What follows is a table of 10 crystals of two elements with their density of states near the Fermi level and mean nearest-neighbour distance. None of the values is measured. All were calculated at the GFN1-xTB level using tblite 0.8.0.

| crystal | structure | DOS within 0.2 eV of the Fermi level (states/eV per atom) | mean nearest-neighbour distance (Å) |
|---|---|---|---|
| Ge7Pb | I-42m | 0.0 | 2.5331 |
| Ge7Pb | Pmm2 | 0.1 | 2.5266 |
| WS2 | P4_2/mnm | 0.3 | 2.3614 |
| BN | WC type | 0.3 | 1.8307 |
| Ge7Sn | R3 | 0.3 | 2.4880 |
| WS3 | ReO3 type | 0.4 | 2.3344 |
| BP | WC type | 0.4 | 2.2340 |
| Ge2C | P-3m1 | 0.5 | 2.0892 |
| Ag2Cl3 | R-3c | 1.2 | 2.6223 |
| TiS | WC type | 2.1 | 2.5401 |

We see no systematic link between the mean nearest-neighbour distance and the density of states near the Fermi level among these crystals. By mean nearest-neighbour distance alone, Ge7Pb (I-42m) (2.5331 Å) and TiS (2.5401 Å) are hard to tell apart. Their densities of states near the Fermi level, 0.0 states/eV per atom and 2.1 states/eV per atom, are clearly different. The largest mean nearest-neighbour distance in the table belongs to Ag2Cl3, at 2.6223 Å, and the smallest to BN, at 1.8307 Å.